For 11 crystals that contain oxygen, the degree of spin polarisation near the Fermi level and net spin moment per atom were calculated with PBEsol using ABINIT, and the results are gathered in the following table. The column of mean atomic masses stands apart from the rest, as these values follow from the formula rather than from the calculations.

| crystal | degree of spin polarisation (%) | mean atomic mass (u) | net moment per atom (μB) |
|---|---|---|---|
| VPb2BiO6 (P4/mmm) | 71.62 | 77.0 | 0.099 |
| Ba2CoWO6 (Fm-3m) | 99.96 | 61.3 | 0.300 |
| KYIrO4 (I4mm) | 30.53 | 54.9 | 0.060 |
| Ba2FeMoO6 (Fm-3m) | 100.00 | 52.2 | 0.400 |
| CeGaO3 (cubic perovskite) | 100.00 | 51.6 | 0.200 |
| SrRuO3 (cubic perovskite) | 6.12 | 47.3 | 0.318 |
| Sr2NbRuO6 (P4/mmm) | 29.31 | 46.5 | 0.109 |
| CdNi3O4 (Pm-3m) | 30.40 | 44.1 | 0.724 |
| VInO3 (R3c) | 96.40 | 42.8 | 0.393 |
| Mn2CoO3 (Immm) | 6.61 | 36.1 | 1.874 |
| CaFeO2 (P4/mmm) | 56.40 | 32.0 | 0.694 |

Of all the crystals listed, Mn2CoO3 shows the largest net spin moment per atom (1.874 μB), while the smallest net spin moment per atom belongs to KYIrO4 (0.060 μB). On the whole, crystals with a higher mean atomic mass tend to have a smaller net spin moment per atom, although the tendency is not without exceptions. Ba2FeMoO6 runs against this tendency: its mean atomic mass of 52.2 u is higher than that of Sr2NbRuO6 (46.5 u), yet its net spin moment per atom, 0.400 μB, is larger than the 0.109 μB found for Sr2NbRuO6.